### Point defects in crystals that contain tantalum and their calculated change in volume per atom and gap between filled and empty levels

Calculated values of the change in volume per atom and gap between filled and empty levels for 14 point defects in crystals that contain tantalum are summarized below. The calculations used r2SCAN+D3(BJ)-ATM as implemented in the unnamed code.

| crystal | crystal structure | defect | change in volume (%) | gap between filled and empty levels (eV) |
|---|---|---|---|---|
| K2TaNbO6 | P4/mmm | W-doped, cell of 40 atoms | −0.62 | 0.000 |
| LaTaO4 | Cmc2_1 | Sn-doped, cell of 24 atoms | −0.14 | 0.830 |
| YTaO4 | C2/c | 25% Mo | −0.12 | 0.686 |
| Ta3S5 | P1 | 5% Cl | 0.21 | 0.000 |
| TaVO5 | P2_1/m | 5% N | 0.24 | 0.565 |
| TaAs | I4_1md | Hf-doped, cell of 36 atoms | 0.57 | 0.000 |
| Ba2LaTaO6 | R-3 | N-doped, cell of 30 atoms | 0.60 | 1.055 |
| Mg2TaN3 | C2/m | Sn-doped, cell of 36 atoms | 0.90 | 0.000 |
| Ta2O5 | Pmmn | 2.5% As | 1.83 | 1.143 |
| CaTa4O11 | P6_322 | Zr-doped, cell of 32 atoms | 2.20 | 0.553 |
| Ca2Ta2O7 | Fd-3m | Se-doped, cell of 44 atoms | 3.47 | 2.071 |
| LiTaO3 | R3c | P-doped, cell of 40 atoms | 4.12 | 1.185 |
| ScTaO4 | Pnc2 | La-doped, cell of 24 atoms | 4.89 | 3.974 |
| Sr2TaAlO6 | Fm-3m | 8.33% S | 8.71 | 3.121 |

In general, the gap between filled and empty levels is larger where the change in volume per atom is larger, with some exceptions. Sn-doped Mg2TaN3 runs against this trend. Its change in volume per atom is larger than that of Sn-doped LaTaO4 (0.90 % against −0.14 %), yet its gap between filled and empty levels is smaller (0.000 eV against 0.830 eV). The 11 crystals that contain oxygen have a mean gap between filled and empty levels of 1.380 eV, the others one of 0.000 eV.